**Table of ionisation energy, minimum direct gap and surface energy for films that contain magnesium**

Below are 8 films that contain magnesium. For each one, unnamed-code calculations at the PBEsol level give the ionisation energy, minimum direct gap and surface energy shown.

| crystal | crystal structure | film | ionisation energy (eV) | minimum direct gap (eV) | surface energy (J/m²) |
|---|---|---|---|---|---|
| MgZn2N2(10-11) | P-3m1 | 12.8 Å | 4.01 | 0.3 | 1.1 |
| Mg2AlAgS4(100) | I-42m | 14.2 Å | 6.30 | 1.7 | 0.9 |
| Mg3Zn2O5(110) | I4/mmm | 4.2 Å | 5.06 | 2.5 | 0.9 |
| Mg2ZnSe2S(100) | Cmc2_1 | 18.5 Å | 6.06 | 2.5 | 0.5 |
| Mg5Se2S3(010) | Cm | 4.1 Å | 6.61 | 3.3 | 0.5 |
| Mg4Se3S(11-20) | P-6m2 | 4.5 Å | 5.94 | 2.7 | 0.4 |
| MgZn2Te3(100) | Imm2 | 4.4 Å | 5.55 | 2.6 | 0.3 |
| Mg2BrCl3(11-20) | P-6m2 | 8.6 Å | 6.66 | 3.2 | 0.1 |

MgZn2N2(10-11) has the highest surface energy in the table, 1.1 J/m², and Mg2BrCl3(11-20) has the lowest, 0.1 J/m². The minimum direct gap and the surface energy mostly move in opposite directions: where the minimum direct gap is larger, the surface energy is usually lower. Compare Mg5Se2S3(010) and MgZn2Te3(100): the minimum direct gap is 3.3 eV for Mg5Se2S3(010) and 2.6 eV for MgZn2Te3(100), while the surface energy is 0.5 J/m² and 0.3 J/m². So Mg5Se2S3(010) has the larger minimum direct gap but a higher surface energy.